Crystals of space group I2_12_12_1 that contain tellurium, lattice parameter a and lattice parameter b

For each of 7 crystals of space group I2_12_12_1 that contain tellurium, the table gives lattice parameter a and lattice parameter b. These are PBEsol results obtained with GPAW. Synthesizability is not addressed here. Some of the crystals are known only on paper.

| crystal | a (Å) | b (Å) |
|---|---|---|
| BeGeTeC | 4.9079 | 4.9717 |
| Zn2HgTe3 | 4.4041 | 7.4588 |
| AlAgTeSe | 6.0411 | 6.1752 |
| InAgTeS | 6.0115 | 6.1858 |
| GaCuTeSe | 5.7900 | 5.8050 |
| GaAgTeSe | 6.0301 | 6.1791 |
| GaAuTeSe | 6.0284 | 6.0810 |

Of the crystals listed, AlAgTeSe has the largest lattice parameter a and Zn2HgTe3 the smallest. Lattice parameter a and lattice parameter b show no clear relation in this table. Crystals that contain selenium (4 of them) average 5.9724 Å in lattice parameter a. The remaining crystals average 5.1078 Å.